**The Poisson's ratio and bulk modulus of crystals that contain magnesium**

The following table gathers calculated Poisson's ratio and bulk modulus for 6 crystals that contain magnesium. The calculations were performed in VASP at the SOGGA level.

| crystal | Poisson's ratio | bulk modulus (GPa) |
|---|---|---|
| MgZn2SeS2 (I-4m2) | 0.3352 | 68 |
| CaMgGaAgSe4 (I-4) | 0.4233 | 49 |
| Mg2GaAgSe4 (I-42m) | 0.3697 | 54 |
| MgBe3Se4 (P-43m) | 0.2955 | 71 |
| Mg3BeSe4 (P-43m) | 0.3435 | 55 |
| Mg2AlCuSe4 (I-42m) | 0.3585 | 60 |

Of the crystals in the table, CaMgGaAgSe4 has the highest Poisson's ratio, at 0.4233, and MgBe3Se4 the lowest, at 0.2955. The bulk modulus and the Poisson's ratio broadly move in opposite directions: where the one is higher, the other is usually lower. The tendency does not hold for Mg2AlCuSe4 and Mg3BeSe4. Although the bulk modulus of Mg2AlCuSe4 is higher (60 GPa as against 55 GPa), its Poisson's ratio of 0.3585 is higher than the 0.3435 of Mg3BeSe4.